Consider the following 6 crystals of space group P6_3/mmc. Their lattice parameter a, product of resistivity and mean free path and basal-plane Drude plasma energy were calculated using VASP 6.6.1 at the PBE level, and the results are given in the table. The mean atomic mass is simply worked out from the formula, and so stands apart from the calculated values.

| crystal | mean atomic mass (u) | a (Å) | resistivity × mean free path (×10⁻¹⁶ Ω m²) | basal-plane Drude plasma energy (eV) |
|---|---|---|---|---|
| Ti2Ag | 68 | 4.6272 | 11.64 | 2.31 |
| GaMo2 | 87 | 4.5034 | 9.87 | 4.66 |
| Ag | 108 | 2.9192 | 8.80 | 8.83 |
| La | 139 | 3.7722 | 11.40 | 3.77 |
| Ti2Ga | 55 | 4.5278 | 10.54 | 2.69 |
| Li2Ga | 28 | 4.5358 | 10.36 | 6.24 |

- The largest product of resistivity and mean free path in the table belongs to Ti2Ag, at 11.64 ×10⁻¹⁶ Ω m², and the smallest to Ag, at 8.80 ×10⁻¹⁶ Ω m².
- As a general tendency, where the basal-plane Drude plasma energy is higher, the product of resistivity and mean free path is smaller.
- This does not hold for every pair. Although the basal-plane Drude plasma energy of La (3.77 eV) is higher than that of Ti2Ga (2.69 eV), the product of resistivity and mean free path of La is larger: 11.40 ×10⁻¹⁶ Ω m² against 10.54 ×10⁻¹⁶ Ω m².